The table below lists density of states near the Fermi level and work function for 11 films that contain germanium, all calculated with optB86b-vdW in VASP. The geometries used here come from an earlier relaxation with r2SCAN.

| crystal | crystal structure | film | DOS within 0.2 eV of the Fermi level (states/eV per atom) | work function (eV) |
|---|---|---|---|---|
| PdPtSiGe(100) | Pmn2_1 | 7.2 Å | 0.40 | 4.832 |
| WSiGe(100) | I4mm | 6.5 Å | 0.74 | 5.015 |
| NaAlGe(100) | P4/nmm | 12.4 Å | 0.09 | 3.410 |
| ZrFe6Ge4(0001) | R-3m | 19.7 Å | 1.07 | 5.101 |
| CoPtSiGe(100) | Pmn2_1 | 5.2 Å | 0.62 | 4.923 |
| NiGe(001) | Pnma | 11.5 Å | 0.46 | 4.619 |
| PtGe(001) | Pnma | 15.2 Å | 0.36 | 4.770 |
| PtIrSiGe(010) | Pmn2_1 | 11.0 Å | 0.56 | 4.943 |
| NbWGe4(110) | C2/m | 12.4 Å | 0.49 | 4.932 |
| CoIrSiGe(001) | P2_1 | 14.1 Å | 0.65 | 4.893 |
| NiPdGe2(100) | Pmn2_1 | 5.3 Å | 0.42 | 4.564 |

In this set the work function is largest for ZrFe6Ge4(0001) (5.101 eV) and smallest for NaAlGe(100) (3.410 eV). Crystals with a higher density of states near the Fermi level tend to have a larger work function as well. Against the trend, NiGe(001) combines a higher density of states near the Fermi level than PdPtSiGe(100) (0.46 states/eV per atom versus 0.40 states/eV per atom) with a smaller work function (4.619 eV versus 4.832 eV).